**Screening of crystals of four elements: density, bulk modulus and minimum optical phonon frequency**

Calculations with PET-OMat-S in UPET provided the density, bulk modulus and minimum optical phonon frequency of 11 crystals of four elements, which are presented in the following table.

\begin{tabular}{lrrrr}
\hline
crystal & structure & density (g/cm³) & bulk modulus (GPa) & min. optical phonon at Γ (cm⁻¹) \\
\hline
WMoSiC & Pmm2 & 10.099 & 242 & 130.72 \\
MgMnZnN3 & Cc & 4.393 & 136 & 116.03 \\
Fe2Ni4PdIr & Pmmm & 10.953 & 179 & 112.94 \\
YCr2BiO6 & R3 & 6.395 & 148 & 103.76 \\
Zr5Hf2CN6 & Cm & 8.880 & 236 & 103.45 \\
Ca4LiGaAs4 & Cm & 3.616 & 41 & 78.55 \\
TaNb3As2P2 & Pmm2 & 8.216 & 175 & 74.26 \\
CuAg3Pd2Sn2 & Pm & 9.959 & 101 & 60.04 \\
MgZn2Se2S & Cmc2\_1 & 4.066 & 56 & 58.44 \\
NaYNi4Si2 & P-6m2 & 5.037 & 62 & 56.87 \\
NiCuAgSn & Pmn2\_1 & 9.456 & 111 & 31.91 \\
\hline
\end{tabular}

A positive relation between bulk modulus and density is apparent. Crystals whose bulk modulus is higher generally have a higher density, though not in every case. One departure from the trend concerns YCr2BiO6 and CuAg3Pd2Sn2. With 148 GPa against 101 GPa, YCr2BiO6 has the higher bulk modulus, but its density (6.395 g/cm³) is lower than that of CuAg3Pd2Sn2 (9.959 g/cm³). Among the crystals in the table, Fe2Ni4PdIr has the highest density, at 10.953 g/cm³, and Ca4LiGaAs4 has the lowest density, at 3.616 g/cm³.